### Computed heat capacity at 300 K, linear thermal expansion coefficient at 300 K and elastic constant C11, crystals that contain zinc

Here we list 14 crystals that contain zinc together with their heat capacity at 300 K, linear thermal expansion coefficient at 300 K and elastic constant C11. The values are results of PBEsol calculations that we run in Quantum ESPRESSO.

```
crystal     structure  isobaric heat capacity at 300 K (J/(K·mol of atoms))  linear thermal expansion at 300 K (×10⁻⁶/K)  C11 (GPa)
Zn2AgAu       Heusler                                                  25.7                                        19.75     141.74
BaZn             R-3m                                                  25.7                                        19.42      49.91
LiZnP    half-Heusler                                                  22.0                                        14.63     137.97
SrZn2N2         P-3m1                                                  21.8                                        11.83     229.83
ScZn        CsCl type                                                  24.6                                        11.52     119.03
ZnCO3            R-3c                                                  16.0                                        11.03     257.15
ZnSe      zinc blende                                                  23.8                                         7.10      90.40
ZnBeS2          P-4m2                                                  20.6                                         6.49     157.58
CdZnS2            R3m                                                  22.9                                         5.78     102.25
ZnHgSe2         P-4m2                                                  24.1                                         5.69      86.53
ZnCdSeS          P3m1                                                  23.4                                         5.52      91.22
ZnCd3S4         P-43m                                                  23.1                                         4.67      81.11
ZnHgS2           P3m1                                                  23.1                                         3.89      90.38
MgZn2O3          P3m1                                                  19.5                                         3.89     214.23
```

The table shows a tendency for heat capacity at 300 K to fall where elastic constant C11 rises. One departure is seen for Zn2AgAu, whose elastic constant C11 of 141.74 GPa is higher than the 81.11 GPa of ZnCd3S4, while its heat capacity at 300 K of 25.7 J/(K·mol of atoms) is higher than the 23.1 J/(K·mol of atoms) of ZnCd3S4.